### Crystals that contain niobium compared by density and volume per atom

We calculate the density and volume per atom of 14 crystals that contain niobium. We use r2SCAN+rVV10 and run the calculations in VASP. The table below shows the results. The column of mean atomic mass needs no calculation. The formula determines it.

| crystal | structure | density (g/cm³) | mean atomic mass (u) | volume per atom (Å³) |
|---|---|---|---|---|
| NbW3 | Ama2 | 16.15 | 161.1 | 16.564 |
| NbWTe2Se2 | P3m1 | 7.94 | 115.0 | 24.061 |
| TaNbTeSe3 | P3m1 | 7.46 | 106.4 | 23.695 |
| Nb2Al3Ni | P6_3/mmc | 6.10 | 54.2 | 14.757 |
| NbPt | CsCl type | 14.24 | 144.0 | 16.795 |
| TiNbTeSe3 | P3m1 | 5.99 | 84.2 | 23.329 |
| NbRu | CsCl type | 10.16 | 97.0 | 15.852 |
| NbMo3S8 | Imm2 | 4.79 | 53.1 | 18.390 |
| TaNbMo | P3m1 | 11.99 | 123.3 | 17.072 |
| NbPtSe4 | P2/m | 7.37 | 100.6 | 22.678 |
| NbTe2 | P6_3/mmc | 7.02 | 116.0 | 27.463 |
| NbMo2S6 | Cm | 4.81 | 53.0 | 18.292 |
| TaNb2VN4 | Pmm2 | 9.46 | 59.2 | 10.396 |
| TiNb | P-3m1 | 6.58 | 70.4 | 17.753 |

The density of NbW3 is 16.15 g/cm³. This is the highest value here. The lowest value belongs to NbMo3S8, at 4.79 g/cm³. Crystals with a higher mean atomic mass mostly have a higher density as well. An exception is NbTe2 against NbRu: NbTe2 has the higher mean atomic mass of the two (116.0 u against 97.0 u), yet its density of 7.02 g/cm³ is lower than that of NbRu (10.16 g/cm³). Compare the volumes per atom: 27.463 Å³ for NbTe2 and 15.852 Å³ for NbRu. The extra room in NbTe2 more than offsets its heavier atoms. That is why NbTe2 is the less dense crystal. We see the same break with NbPtSe4 and TaNb2VN4. For NbPtSe4, the mean atomic mass is 100.6 u and the density is 7.37 g/cm³. For TaNb2VN4, the mean atomic mass is 59.2 u and the density is 9.46 g/cm³. So NbPtSe4 has the higher mean atomic mass, yet its density is lower. The atoms of NbPtSe4 are heavier, yet NbPtSe4 is the less dense crystal. They take up more room: 22.678 Å³ per atom against 10.396 Å³ for TaNb2VN4. Density is mean atomic mass over volume per atom, so the larger volume decides the matter.